### Computed minimum direct gaps for a set of crystals of three elements

For 11 crystals of three elements, the minimum direct gaps were calculated with HSE06@PBE using GPAW 26.7.0, and the results are collected in the following table. The crystal structures were not relaxed with the method used for the properties but, in a preceding step, with PBE. The mean atomic mass given in the table is not a calculated result but follows directly from the chemical formula.

```
crystal            minimum direct gap (eV)  mean atomic mass (u)
LaGaO3 (R-3c)                          5.0                 51.33
SnPTe3 (P2_1/c)                        1.1                106.50
ZrHf3Se8 (P-4m2)                       1.0                104.87
SnSiO4 (I4_1md)                        4.0                 35.13
ZnPbS2 (R3m)                           2.4                 84.17
SrMg2As2 (P-3m1)                       2.2                 57.21
Cs2PtCl6 (Fm-3m)                       3.4                 74.84
ZnCd2Te3 (P6_3mc)                      1.3                112.17
Si3GeO8 (Cmmm)                         5.6                 23.74
MgGeO3 (Cm)                            1.9                 28.99
Ag2Si2O5 (P2)                          3.2                 39.10
```

The minimum direct gap and the mean atomic mass broadly move in opposite directions. Where the minimum direct gap is larger, the mean atomic mass is usually lower. Comparing Cs2PtCl6 with MgGeO3 shows a departure from the tendency: Cs2PtCl6 has the larger minimum direct gap (3.4 eV versus 1.9 eV) but the higher mean atomic mass (74.84 u versus 28.99 u). A further exception is found in ZnCd2Te3 and ZrHf3Se8. With 1.3 eV, ZnCd2Te3 has a larger minimum direct gap than ZrHf3Se8, which has 1.0 eV, but the mean atomic mass of ZnCd2Te3, 112.17 u, is higher than the 104.87 u of ZrHf3Se8.